Calculations with SIESTA at the PW91 level yielded the elastic constant C44, maximum zone-centre phonon frequency without LO shift and minimum optical phonon frequency reported below for 8 crystals that contain scandium.

| crystal | C44 (GPa) | max. phonon at Γ, no LO shift (cm⁻¹) | min. optical phonon at Γ (cm⁻¹) |
|---|---|---|---|
| ScAlO3 (R3c) | 99 | 681.80 | 231.1 |
| ScInN2 (P4/mmm) | 127 | 498.27 | 152.1 |
| ScInN2 (R-3m) | 81 | 564.03 | 134.1 |
| ScInO3 (R3c) | 66 | 611.69 | 130.9 |
| YSc2N3 (I4/mmm) | 144 | 577.22 | 96.0 |
| Sc2PCl3 (P4/mmm) | 18 | 268.82 | 75.1 |
| ScV2BrN2 (P-6m2) | 22 | 509.40 | 51.4 |
| ScH2F (P4/mmm) | 14 | 1473.24 | -250.7 |

In general, a higher minimum optical phonon frequency goes along with a higher elastic constant C44 in this set. This trend does not hold for every pair, however. Of ScAlO3 and YSc2N3, ScAlO3 has the higher minimum optical phonon frequency (231.1 cm⁻¹ against 96.0 cm⁻¹), yet its elastic constant C44 (99 GPa) is lower than that of YSc2N3 (144 GPa). Averaged over the 4 crystals that contain nitrogen, the elastic constant C44 is 94 GPa, compared with 49 GPa for the others. Of all entries, YSc2N3 shows the highest elastic constant C44, 144 GPa, and ScH2F the lowest, 14 GPa.

Negative entries among the phonon frequencies in this table stand for imaginary modes, and their presence means that the corresponding structure is unstable in this form.